# Calculated mean nearest-neighbour distance and surface energy for films with (11-20) faces that contain phosphorus

Here we look at 16 films with (11-20) faces that contain phosphorus. For each one, the table gives the mean nearest-neighbour distance and surface energy, calculated with PET-OMat-S using UPET 0.3.1.

```
crystal,crystal structure,film,mean nearest-neighbour distance (Å),surface energy (J/m²)
In2BSb2P(11-20),P3m1,4.2 Å,2.385,0.295
Ga2SbP(11-20),R-3m,3.7 Å,2.446,0.345
Ga2PN(11-20),R3m,3.6 Å,1.978,0.357
In2PN(11-20),P3m1,7.8 Å,2.230,0.400
CdSnP2(11-20),P3m1,8.3 Å,2.506,0.401
Ga3AsP2(11-20),P3m1,3.9 Å,2.340,0.516
CuSi2P3(11-20),P3m1,7.5 Å,2.225,0.520
GaInAsP(11-20),R3m,8.3 Å,2.441,0.549
AlGa3InP5(11-20),R3m,3.9 Å,2.335,0.554
AlIn2P2N(11-20),P3m1,7.7 Å,2.249,0.624
Ga3In2P5(11-20),R3m,5.9 Å,2.418,0.655
AlInP2(11-20),R3m,6.1 Å,2.404,0.725
Al2Ga3P4N(11-20),R3m,5.6 Å,2.207,0.726
Mg3P2(11-20),P-3m1,12.4 Å,2.567,0.838
TiP(11-20),P6_3/mmc,5.2 Å,2.373,1.645
MoP(11-20),WC type,9.7 Å,2.421,2.293
```

If we compare the mean nearest-neighbour distance with the surface energy, no clear pattern appears. Knowing one of them here does not tell us much about the other. The crystal with the highest surface energy is MoP(11-20) (2.293 J/m²), and the one with the lowest surface energy is In2BSb2P(11-20) (0.295 J/m²). It is instructive to compare GaInAsP(11-20) with MoP(11-20). Their mean nearest-neighbour distance is almost the same (2.441 Å and 2.421 Å), yet the surface energy is 0.549 J/m² for GaInAsP(11-20) and 2.293 J/m² for MoP(11-20).